Calculated values of surface energy and minimum direct gap for 12 films with (100) faces follow. Method: PBEsol, program: VASP.

```
crystal          crystal structure    film  surface energy (J/m²)  minimum direct gap (eV)
BaCdAsF(100)                P4/nmm   4.4 Å                   0.63                     0.79
K5Ba2Sb3(100)               I4/mmm   5.8 Å                   0.25                     0.70
Cd3Te2Se(100)                 Imm2   4.5 Å                   0.24                     1.97
LiSiNO(100)                 Pca2_1  10.4 Å                   1.69                     3.70
MgZn3O4(100)                  Imm2   6.9 Å                   1.19                     1.31
In2O3(100)                    Pbcn  12.0 Å                   1.16                     0.96
MgZn2Te2Se(100)               Imm2   6.4 Å                   0.36                     1.93
Al2O3(100)                    C2/m  22.9 Å                   0.76                     4.58
Cd2TeSe(100)                Pmn2_1   8.9 Å                   0.24                     1.57
BSbO4(100)                     I-4   4.8 Å                   1.06                     3.35
Zn4CdSe5(100)                I-4m2   4.0 Å                   0.32                     2.13
Cs3I2Br(100)                  Cmmm   6.3 Å                   0.12                     3.43
```

The surface energy ranges from 0.12 J/m² for Cs3I2Br(100) to 1.69 J/m² for LiSiNO(100). In this set, surface energy shows no clear dependence on minimum direct gap. The 5 crystals that contain oxygen have a mean surface energy of 1.17 J/m², the others one of 0.31 J/m².